Calculated values of maximum zone-centre phonon frequency without LO shift and volume per atom for 14 crystals that contain molybdenum are collected in the table. The calculations used PBEsol in the unnamed code.

| crystal | structure | max. phonon at Γ, no LO shift (cm⁻¹) | volume per atom (Å³) |
|---|---|---|---|
| TiMoN2 | C2/m | 641.7 | 9.60 |
| RuMoSi | P-62m | 457.8 | 13.81 |
| MoPb2 | I4/mmm | 150.2 | 21.51 |
| VMoC | I-4m2 | 799.8 | 11.60 |
| TaMoC2 | P-6m2 | 732.5 | 10.70 |
| Nb2V3Mo | R-3m | 394.3 | 15.24 |
| NbIr2Mo5 | P-4m2 | 322.1 | 15.33 |
| NbMo2CN2 | P-6m2 | 683.8 | 10.21 |
| PdMoSi2 | P4/mmm | 341.2 | 13.73 |
| TiTa2Mo3 | P4/mmm | 272.9 | 16.01 |
| WMoSi4 | Cmmm | 443.4 | 13.32 |
| TiMoN2 | P4/mmm | 524.7 | 9.58 |
| TiTaMo2 | P2/m | 273.1 | 15.91 |
| Zr2MoN | P6_3/mmc | 509.0 | 15.55 |

A tendency is clear: where the maximum zone-centre phonon frequency without LO shift is higher, the volume per atom is mostly smaller. Compare VMoC with TiMoN2 (P4/mmm): VMoC has the higher maximum zone-centre phonon frequency without LO shift, 799.8 cm⁻¹ against 524.7 cm⁻¹, and still its volume per atom (11.60 Å³) is larger than that of TiMoN2 (P4/mmm) (9.58 Å³). For the 3 crystals that contain carbon, the mean maximum zone-centre phonon frequency without LO shift comes to 738.7 cm⁻¹. The other crystals give a mean of 393.7 cm⁻¹. Of the crystals in the table, VMoC has the highest maximum zone-centre phonon frequency without LO shift, 799.8 cm⁻¹, and MoPb2 the lowest maximum zone-centre phonon frequency without LO shift, 150.2 cm⁻¹.